# Calculation of densities of states near the Fermi level for crystals of three elements

This table contains 13 crystals of three elements. Their densities of states near the Fermi level were computed in FLEUR with LDA. The structures used here had been relaxed beforehand with r2SCAN. The mean atomic mass is included for reference and follows from the formula rather than from the calculations.

<table>
<tr><th>crystal</th><th>structure</th><th>mean atomic mass (u)</th><th>DOS within 0.2 eV of the Fermi level (states/eV per atom)</th></tr>
<tr><td>Nb2GeC</td><td>R-3m</td><td>67.61</td><td>0.6</td></tr>
<tr><td>AlRe2B2</td><td>Cmmm</td><td>84.20</td><td>0.3</td></tr>
<tr><td>Ti3PdSi4</td><td>Pm</td><td>45.30</td><td>0.7</td></tr>
<tr><td>ScAuSn</td><td>P6_3/mmc</td><td>120.21</td><td>0.8</td></tr>
<tr><td>Hf2Ti3N5</td><td>I4/mmm</td><td>57.06</td><td>0.4</td></tr>
<tr><td>Hf3Ti3C4</td><td>P3m1</td><td>72.71</td><td>0.4</td></tr>
<tr><td>In4Au3Sn</td><td>P4mm</td><td>146.11</td><td>0.3</td></tr>
<tr><td>AgAuSn8</td><td>C222</td><td>125.45</td><td>0.5</td></tr>
<tr><td>MoSi2C3</td><td>P3m1</td><td>31.36</td><td>0.2</td></tr>
<tr><td>TiSiGe</td><td>F222</td><td>49.53</td><td>0.4</td></tr>
<tr><td>Ta3NbN4</td><td>Imm2</td><td>86.47</td><td>0.1</td></tr>
<tr><td>CuAuSn2</td><td>Pnnm</td><td>124.48</td><td>0.3</td></tr>
<tr><td>Cd4SnS5</td><td>R-3m</td><td>72.86</td><td>0.1</td></tr>
</table>

Across these crystals, the density of states near the Fermi level gives no clear indication of the mean atomic mass.